**Table of formation energy, volume per atom, band gap and density for crystals of space group I-4**

Formation energy, volume per atom, band gap and density, calculated with PBEsol in the unnamed plane-wave code, for 17 crystals of space group I-4. Values are below.

| crystal | formation energy (eV/atom) | volume per atom (Å³) | band gap (eV) | density (g/cm³) |
|---|---|---|---|---|
| AlGaCu2Se4 | -0.5274 | 21.4 | 0.502 | 5.2 |
| MgBeGe2As4 | -0.1572 | 22.0 | 0.505 | 4.5 |
| Ga4SiGeS2 | -0.2895 | 21.6 | 1.033 | 4.3 |
| AgAuRe2O8 | -1.1208 | 13.6 | 1.165 | 8.2 |
| Si2Ge4SnPb | 0.1066 | 25.1 | 0.000 | 5.6 |
| TaWSi2C4 | 0.3012 | 11.8 | 0.000 | 8.2 |
| MgZnGe2As4 | -0.1674 | 23.5 | 0.312 | 4.7 |
| ScSbO4 | -2.0534 | 26.4 | 3.673 | 2.4 |
| SiGe4SnPb2 | 0.1740 | 27.8 | 0.000 | 6.4 |
| AlGaS5 | -0.5319 | 20.1 | 2.029 | 3.0 |
| LaLuNb2S8 | -1.2678 | 22.6 | 0.867 | 4.6 |
| ScAsO4 | -2.2031 | 22.7 | 4.787 | 2.2 |
| Cu4SiGeO8 | -1.1449 | 11.5 | 0.000 | 5.0 |
| Al4GaSb5 | -0.1201 | 29.1 | 1.049 | 4.5 |
| Ca2MgGe2Pb | -0.3115 | 27.7 | 0.000 | 4.6 |
| ZrHfNbVO8 | -2.9806 | 10.6 | 0.000 | 7.0 |
| BeSO4 | -1.9286 | 11.9 | 6.999 | 2.4 |

- Of these crystals, 6 contain oxygen. Their band gaps average 2.771 eV, against 0.572 eV for the others.
- As density goes up, band gap mostly goes down. A few rows do not fit.
- AgAuRe2O8 and Ca2MgGe2Pb go against this. Density: 8.2 g/cm³ for AgAuRe2O8, 4.6 g/cm³ for Ca2MgGe2Pb. Band gap: 1.165 eV for AgAuRe2O8, 0.000 eV for Ca2MgGe2Pb. So AgAuRe2O8 has the higher density but the larger band gap.